For 9 bromine-doped crystals, the table gives substitution energy and density of states near the Fermi level as calculated with r2SCAN in VASP.

```
crystal     crystal structure                      defect  substitution energy (eV)  DOS within 0.4 eV of the Fermi level (states/eV per atom)
MoP2                   Cmc2_1  Br-doped, cell of 36 atoms                       2.3                                                        0.2
Nb3Se4                 P6_3/m  Br-doped, cell of 42 atoms                       0.9                                                        0.4
Hf5Te4                   I4/m  Br-doped, cell of 27 atoms                       0.8                                                        0.5
V5S4                     I4/m  Br-doped, cell of 27 atoms                       2.3                                                        0.6
Nb2PC                P6_3/mmc  Br-doped, cell of 32 atoms                       2.1                                                        0.4
InAuTe2                   R3m  Br-doped, cell of 28 atoms                       0.1                                                        0.2
Re3MoTe4S4                R3m  Br-doped, cell of 24 atoms                       1.7                                                        0.2
PtBiTe                  P2_13  Br-doped, cell of 24 atoms                       0.3                                                        0.4
ZrHfGe2S2                P4mm  Br-doped, cell of 24 atoms                       1.8                                                        0.2
```

Here, knowing the density of states near the Fermi level of a crystal says little about its substitution energy. A mean substitution energy of 0.7 eV belongs to the 4 crystals that contain tellurium. For the remaining crystals it is 1.9 eV. The defects are neutral, and their energies are for atoms exchanged with the pure elements.